Crystals of space group Imma that contain oxygen: lattice parameter a and effective electron mass

The table below lists the lattice parameter a and effective electron mass of 13 crystals of space group Imma that contain oxygen. I calculated all values with PBEsol in Quantum ESPRESSO 7.5.

| crystal | a (Å) | electron mass (mₑ) |
|---|---|---|
| ScAlO3 | 5.12 | 1.62 |
| LiMnRhO4 | 5.72 | 1.22 |
| YAlO3 | 5.20 | 0.79 |
| SiO2 | 5.27 | 0.62 |
| LaAlO3 | 5.34 | 0.62 |
| Be4SO3 | 5.75 | 0.55 |
| MgZnSiO4 | 5.70 | 0.34 |
| MgAlGaO4 | 5.78 | 0.33 |
| ZnAlGaO4 | 5.77 | 0.29 |
| MgZnGeO4 | 5.84 | 0.27 |
| ZnAlInO4 | 5.91 | 0.26 |
| ZnCdGeO4 | 6.02 | 0.19 |
| ZnCdSnO4 | 6.16 | 0.18 |

In most cases, the crystals whose lattice parameter a is larger are those whose effective electron mass is smaller. There are exceptions, such as LiMnRhO4 and SiO2: LiMnRhO4 has the larger lattice parameter a (5.72 Å against 5.27 Å), yet its effective electron mass is larger (1.22 mₑ against 0.62 mₑ). The lattice parameter a of LiMnRhO4 (5.72 Å) is close to that of Be4SO3 (5.75 Å). Their effective electron masses, 1.22 mₑ and 0.55 mₑ, differ clearly.